**Results for films with (110) faces: calculated work function and density of states near the Fermi level**

Listed below are the work function and density of states near the Fermi level of 13 films with (110) faces, as obtained from calculations at the optB88-vdW level with CP2K 2026.2. Structural relaxation was carried out beforehand with a different method, r2SCAN.

```
crystal	crystal structure	film	work function (eV)	DOS within 0.2 eV of the Fermi level (states/eV per atom)
WMo2(110)	I4/mmm	11.1 Å	4.90	0.8
ZrTiN2(110)	P4/mmm	11.0 Å	2.73	0.5
LaIrP(110)	I4_1md	5.8 Å	3.46	0.5
Al2RhIr(110)	P4/mmm	4.2 Å	5.23	0.7
Ir(110)	fcc	16.3 Å	5.30	1.2
NbAlRu2(110)	Heusler	4.3 Å	4.93	0.9
AlPd(110)	P2_13	13.7 Å	4.58	0.4
V2In(110)	I4/mmm	8.9 Å	4.70	1.1
Nb8In(110)	I4/mmm	20.8 Å	4.82	1.1
TiRu2Si(110)	Heusler	6.3 Å	4.67	0.6
WP2(110)	C2/m	8.7 Å	5.12	0.5
In2Ir(110)	antifluorite	4.5 Å	4.48	0.6
HfTiCN(110)	P4/mmm	8.8 Å	3.38	0.2
```

A positive relation between work function and density of states near the Fermi level is apparent. Crystals whose work function is larger generally have a higher density of states near the Fermi level, though not in every case. An exception is WP2(110). Its work function (5.12 eV) is larger than that of V2In(110) (4.70 eV), yet its density of states near the Fermi level, 0.5 states/eV per atom, is lower than the 1.1 states/eV per atom of V2In(110). With work function values of 5.23 eV and 5.30 eV, Al2RhIr(110) and Ir(110) are almost indistinguishable in this respect, whereas their density of states near the Fermi level values, 0.7 states/eV per atom and 1.2 states/eV per atom, are clearly distinct.